# Computed Fermi velocity and volume per atom for crystals of space group P4/mmm

Below are Fermi velocity and volume per atom of 7 crystals of space group P4/mmm, calculated with TPSS using VASP. The mean atomic mass needs no calculation, just the formula.

```
crystal,mean Fermi velocity (×10⁵ m/s),volume per atom (Å³),mean atomic mass (u)
InBi,9.7,29.4,162
TaNb,5.5,18.4,137
TaCo2Ir,3.2,12.9,123
LiBi,13.7,23.3,108
HfAlC2,4.4,11.5,57
CoRuSi2,4.0,11.5,54
CoNiSi2,4.0,10.7,43
```

The highest Fermi velocity belongs to LiBi (13.7 ×10⁵ m/s) and the lowest to TaCo2Ir (3.2 ×10⁵ m/s). A higher Fermi velocity usually goes with a larger volume per atom.

An exception: HfAlC2 has a higher Fermi velocity than TaCo2Ir (4.4 ×10⁵ m/s, 3.2 ×10⁵ m/s), and still its volume per atom is smaller (11.5 Å³, 12.9 Å³). For the 3 entries that contain cobalt, the Fermi velocity averages 3.7 ×10⁵ m/s. The remaining ones average 8.3 ×10⁵ m/s.